Calculations were carried out with GPAW at the PBEsol level for 16 crystals that contain iron. The maximum atomic spin moment, degree of spin polarisation near the Fermi level and density obtained are listed below.

```
crystal     structure  max. spin moment of an atom (μB)  degree of spin polarisation (%)  density (g/cm³)
Fe2NiPt5       I4/mmm                               3.1                            51.85           17.144
Fe2CoPd          Cmcm                               2.7                            56.74            9.418
MnFePd6         Fm-3m                               3.7                            15.95           10.962
Fe2GeO           Cmmm                               2.4                            37.35            7.194
MnFeGe2          P2_1                               1.8                            59.69            8.443
La2FeO4        I4/mmm                               2.6                            41.01            7.201
TiFe3O6            R3                               3.6                            92.13            5.303
Fe2PdRu        P4/mmm                               2.8                            26.11           10.101
Mn2FeO3         P-3m1                               4.0                             7.52            5.875
FeCu7           Fm-3m                               2.4                            69.56            9.022
MnFePdPt         Pmm2                               3.4                            39.47           12.390
CrIn2FeCu4       R-3m                               3.0                            34.49            8.755
FeCo4Ni          P3m1                               2.3                            53.58            9.163
MgFeO2           R-3m                               3.5                           100.00            4.920
MnFe3Co2       P4/mmm                               2.7                             3.19            8.564
Fe2ReSi       Heusler                               1.2                            63.80           11.518
```

Among the crystals listed, the density is highest for Fe2NiPt5, at 17.144 g/cm³, and lowest for MgFeO2, at 4.920 g/cm³. No systematic dependence of the density on the degree of spin polarisation near the Fermi level can be discerned from these data. The 5 crystals that contain oxygen have a mean density of 6.099 g/cm³, while the mean for the others is 10.498 g/cm³.